The density of states near the Fermi level and maximum atomic spin moment shown for the following 9 films with (111) faces were obtained by calculation, with LDA as the method and SIESTA 5.4.2 as the code. The structures used here come from an earlier relaxation with PBEsol.

```
crystal	crystal structure	film	DOS within 0.2 eV of the Fermi level (states/eV per atom)	max. spin moment of an atom (μB)
Ni2Ag3Pt3(111)	–	9 Å, Pt at the surface	1.277	0.534
Fe2Co3Pt15(111)	–	11 Å, Fe at the surface	1.445	3.229
Fe3W(111)	Cu3Au type	6.2 Å	1.313	1.380
FeNi3(111)	Cu3Au type	4.0 Å	1.155	2.775
CoPt3(111)	–	11 Å, Co at the surface	1.548	1.965
TiAg3(111)	Cu3Au type	4.7 Å	1.242	1.025
Co(111)	fcc	6.0 Å	1.348	1.654
Ni3Pt(111)	Cu3Au type	8.3 Å	1.727	0.720
MnNi3(111)	Cu3Au type	4.0 Å	1.354	3.594
```

In this table, the maximum atomic spin moment and the density of states near the Fermi level show no clear relation to each other. Of the crystals listed, 4 contain platinum. Their mean density of states near the Fermi level is 1.499 states/eV per atom, compared with 1.282 states/eV per atom for the others.